For 12 films with (11-20) faces that contain carbon, the minimum direct gap and mean nearest-neighbour distance were calculated with PBEsol using GPAW 26.7.0, and the results are collected in the table below.

| crystal | crystal structure | film | minimum direct gap (eV) | mean nearest-neighbour distance (Å) |
|---|---|---|---|---|
| BaMgC2O6(11-20) | R-3m | 5.0 Å | 4.1 | 1.491 |
| TiSiC2(11-20) | P6_3mc | 6.4 Å | 0.9 | 1.871 |
| Al2CS(11-20) | P3m1 | 3.4 Å | 2.1 | 1.959 |
| SiGePbC(11-20) | P3m1 | 3.8 Å | 0.8 | 2.022 |
| CdSiTeC(11-20) | P3m1 | 3.9 Å | 1.5 | 2.025 |
| Rb2PdC2(11-20) | P-3m1 | 10.7 Å | 1.3 | 2.077 |
| Al2TeC(11-20) | R3m | 9.0 Å | 0.6 | 2.104 |
| Si7C(11-20) | P3m1 | 9.1 Å | 0.6 | 2.156 |
| Si3Ge4C(11-20) | P3m1 | 3.7 Å | 0.7 | 2.166 |
| GeSn2C(11-20) | R3m | 5.9 Å | 0.4 | 2.188 |
| Ge7C(11-20) | P3m1 | 3.8 Å | 0.5 | 2.229 |
| Y2SeC(11-20) | R-3m | 3.7 Å | 1.1 | 2.359 |

Among these crystals, the mean nearest-neighbour distance is largest for Y2SeC(11-20) (2.359 Å) and smallest for BaMgC2O6(11-20) (1.491 Å). Crystals with a larger mean nearest-neighbour distance tend to have a smaller minimum direct gap, although the relation is not strict. Compared with Al2TeC(11-20), Y2SeC(11-20) has the larger mean nearest-neighbour distance (2.359 Å against 2.104 Å) and nevertheless the larger minimum direct gap (1.1 eV against 0.6 eV), contrary to the tendency. Another case of this kind concerns CdSiTeC(11-20) and TiSiC2(11-20). Of the two, CdSiTeC(11-20) has the larger mean nearest-neighbour distance, 2.025 Å as opposed to 1.871 Å, whereas its minimum direct gap is larger: 1.5 eV against 0.9 eV for TiSiC2(11-20).